**Point defects in crystals that contain aluminium, calculated density of states near the Fermi level, change in volume per atom and distance to the site's neighbours**

7 point defects in crystals that contain aluminium. Columns: density of states near the Fermi level, change in volume per atom and distance to the site's neighbours. Values calculated with r2SCAN, run in VASP.

| crystal | crystal structure | defect | DOS within 0.4 eV of the Fermi level (states/eV per atom) | change in volume (%) | mean distance to neighbours (Å) |
|---|---|---|---|---|---|
| TiAl3 | I4/mmm | 12.5% V | 0.365 | -0.9 | 2.774 |
| Nb2AlCu | Pmmm | 25% Ga, −0.5% biaxial strain in the (001) plane | 0.572 | 0.1 | 2.826 |
| Al2Cu | I4/mcm | 25% Li | 0.270 | 0.1 | 2.919 |
| Al3Ni2 | R-3m | 7.14% Pd | 0.634 | 1.1 | 2.679 |
| AlCu | C2/m | 10% Zn | 0.208 | 1.4 | 2.617 |
| TiAlCu2 | Heusler | Ag-doped, cell of 32 atoms | 0.411 | 1.5 | 2.675 |
| Al5Ni2 | P6_3/mmc | Ag-doped, cell of 28 atoms | 0.310 | 3.3 | 2.581 |

Of all entries, Ag-doped Al5Ni2 has the largest change in volume per atom and TiAl3 with 12.5% V the smallest (3.3 % and -0.9 %). Where the distance to the site's neighbours is larger, the change in volume per atom is mostly smaller. Al2Cu with 25% Li and TiAl3 with 12.5% V go against the trend. Distance to the site's neighbours: 2.919 Å and 2.774 Å. Change in volume per atom: 0.1 % and -0.9 %, so the change in volume per atom of Al2Cu with 25% Li is larger.